## Crystals that contain zinc: calculated mean nearest-neighbour distance, effective electron mass and effective hole mass

The table lists the mean nearest-neighbour distance, effective electron mass and effective hole mass of 11 crystals that contain zinc, calculated with rSCAN in GPAW.

```
crystal	mean nearest-neighbour distance (Å)	electron mass (mₑ)	hole mass (mₑ)
MgZnO2 (P3m1)	1.97	0.299	1.0
MgZn2S3 (P3m1)	2.34	0.213	0.5
ZnS (zinc blende)	2.33	0.196	0.4
ZnHgS2 (P3m1)	2.39	0.113	0.3
Na2Zn3Te4 (P-43m)	2.78	0.126	0.3
MgZn2Te3 (P3m1)	2.67	0.129	0.3
ZnSe (zinc blende)	2.45	0.125	0.3
ZnCdTe2 (P3m1)	2.70	0.105	0.3
ZnIn2Te4 (I-4)	2.71	0.131	0.2
ZnTe (zinc blende)	2.64	0.112	0.2
HgZnTe2 (P3m1)	2.70	0.046	0.1
```

Among these crystals, the mean nearest-neighbour distance is largest for Na2Zn3Te4 (2.78 Å) and smallest for MgZnO2 (1.97 Å). As a tendency, the effective hole mass and the mean nearest-neighbour distance move in opposite directions. An exception appears when Na2Zn3Te4 is compared with ZnTe. With an effective hole mass of 0.3 mₑ against 0.2 mₑ, Na2Zn3Te4 has the larger effective hole mass, while its mean nearest-neighbour distance (2.78 Å) is larger than that of ZnTe (2.64 Å). The series ZnS 2.33 Å, ZnSe 2.45 Å, ZnTe 2.64 Å shows a mean nearest-neighbour distance that rises with every step down the group.